This table contains distance to the site's neighbours and change in volume per atom of 7 point defects in crystals that contain germanium, computed at the PBE level with GPAW 26.7.0.

| crystal | crystal structure | defect | mean distance to neighbours (Å) | change in volume (%) |
|---|---|---|---|---|
| SiGe | R-3m | As-doped, cell of 32 atoms | 2.515 | -0.029 |
| SiGe2Sn | Pm | Bi-doped, cell of 24 atoms | 2.771 | 4.652 |
| Si5Ge6Sn | P3m1 | 16.7% C | 2.207 | -8.618 |
| GeC | zinc blende | N-doped, cell of 32 atoms | 2.035 | -0.251 |
| SiGe7 | P-43m | Al-doped, cell of 32 atoms | 2.490 | 0.553 |
| Si7GeC8 | P3m1 | 14.3% P | 1.863 | -0.611 |
| SiGe5 | I-4m2 | Al-doped, cell of 30 atoms | 2.497 | 0.786 |

Crystals with a larger distance to the site's neighbours mostly have a larger change in volume per atom as well. One exception is given by As-doped SiGe and Al-doped SiGe7, with values of distance to the site's neighbours of 2.515 Å and 2.490 Å and values of change in volume per atom of -0.029 % and 0.553 %. Here the crystal with the larger distance to the site's neighbours, As-doped SiGe, has the smaller change in volume per atom.